## The change in volume per atom, distance to the site's neighbours and density of states near the Fermi level of cobalt-doped crystals from calculation

The following table gives 10 cobalt-doped crystals together with their change in volume per atom, distance to the site's neighbours and density of states near the Fermi level, as obtained from r2SCAN calculations run in VASP 6.6.1.

```
crystal  crystal structure                      defect  change in volume (%)  mean distance to neighbours (Å)  DOS within 0.4 eV of the Fermi level (states/eV per atom)
Si4Ge3C                R3m  Co-doped, cell of 32 atoms                  -1.1                           1.7797                                                        0.1
RuB2                  Pmmn  Co-doped, cell of 24 atoms                  -1.6                           2.1235                                                        0.3
MnB2                P6/mmm  Co-doped, cell of 24 atoms                  -0.1                           2.2933                                                        0.2
TiNiSi4             P4/mmm  Co-doped, cell of 24 atoms                   0.0                           2.3128                                                        0.3
ScNi2          cubic Laves  Co-doped, cell of 24 atoms                  -0.2                           2.4143                                                        0.8
Al5Ni2            P6_3/mmc  Co-doped, cell of 28 atoms                  -0.3                           2.4180                                                        0.3
Al2Pt         antifluorite  Co-doped, cell of 24 atoms                  -1.8                           2.4276                                                        0.4
YIr2           cubic Laves  Co-doped, cell of 24 atoms                  -1.1                           2.5924                                                        0.7
IrRu5                  R32  Co-doped, cell of 24 atoms                  -1.1                           2.6490                                                        0.8
OsMo3                Pm-3n  Co-doped, cell of 32 atoms                  -0.6                           2.7423                                                        0.9
```

If you sort the table by density of states near the Fermi level, you will find that a higher density of states near the Fermi level generally means a larger distance to the site's neighbours. Co-doped ScNi2 and Co-doped Al2Pt are an example that does not fit. Although the density of states near the Fermi level of Co-doped ScNi2 is higher (0.8 states/eV per atom, versus 0.4 states/eV per atom for Co-doped Al2Pt), its distance to the site's neighbours is smaller (2.4143 Å, versus 2.4276 Å). The density of states near the Fermi level is highest for Co-doped OsMo3 (0.9 states/eV per atom) and lowest for Co-doped Si4Ge3C (0.1 states/eV per atom).